Worked example with crystals of space group Pmmm and their volume per atom and density

In this example we computed the volume per atom and density of 12 crystals of space group Pmmm. Every calculation used PBE and was run in CP2K.

\begin{tabular}{lrr}
\hline
crystal & volume per atom (Å³) & density (g/cm³) \\
\hline
CsPbIBr2 & 46.8 & 4.45 \\
SnPb3Se2S2 & 28.2 & 7.09 \\
SrCaAsH & 24.8 & 3.40 \\
AlCuAg & 18.5 & 5.95 \\
Zr2HfTaSi4 & 17.4 & 7.79 \\
ZrTaSi2 & 17.0 & 8.04 \\
ZrHf2MoSi4 & 17.0 & 8.04 \\
Ta2SiGe & 16.4 & 11.68 \\
Zn4Cu2AuPt & 14.3 & 11.31 \\
BaSrZrTiO6 & 13.9 & 5.51 \\
Cu3Pt3Si2 & 13.6 & 12.66 \\
Ta5VC6 & 10.8 & 13.16 \\
\hline
\end{tabular}

As a rule, a larger volume per atom went along with a lower density in this table. The rule was a tendency, and it had exceptions. The trend breaks for ZrTaSi2 and BaSrZrTiO6. Although the volume per atom of ZrTaSi2 is larger (17.0 Å³, compared with 13.9 Å³ for BaSrZrTiO6), the density of ZrTaSi2 is higher (8.04 g/cm³, compared with 5.51 g/cm³).

ZrTaSi2 turned out denser than BaSrZrTiO6 even though its volume per atom was larger. This was because the mean atomic mass of ZrTaSi2 was 82.1 u, compared with 46.0 u for BaSrZrTiO6. Since density equals mean atomic mass over volume per atom, the higher mass outweighed the larger volume. The largest volume per atom in the table belonged to CsPbIBr2, with 46.8 Å³, and the smallest to Ta5VC6, with 10.8 Å³.

The volumes we obtained with PBE were likely to be a little larger than measured ones, so the densities were likely a little too low.